# Table of minimum direct gap, transverse speed of sound and Poisson's ratio for crystals of space group P4_2/mnm

The unnamed code was used with r2SCAN to calculate the minimum direct gap, transverse speed of sound and Poisson's ratio of 8 crystals of space group P4_2/mnm. The table gives the results.

```
crystal  minimum direct gap (eV)  transverse speed of sound (km/s)  Poisson's ratio
Ga2MoO6                      1.0                             4.186            0.296
ZnO                          1.2                             2.505            0.385
Al2MoO6                      1.2                             5.360            0.256
In2MoO6                      1.3                             3.435            0.326
SnO2                         1.8                             3.771            0.296
TiO2                         2.2                             5.309            0.282
GeO2                         2.5                             4.886            0.253
SiO2                         6.5                             7.285            0.206
```

In most pairs of crystals, the one with the larger minimum direct gap has the lower Poisson's ratio. Check SnO2 and Al2MoO6 for yourself. SnO2 has the larger minimum direct gap (1.8 eV, against 1.2 eV for Al2MoO6), yet its Poisson's ratio (0.296) is higher than that of Al2MoO6 (0.256).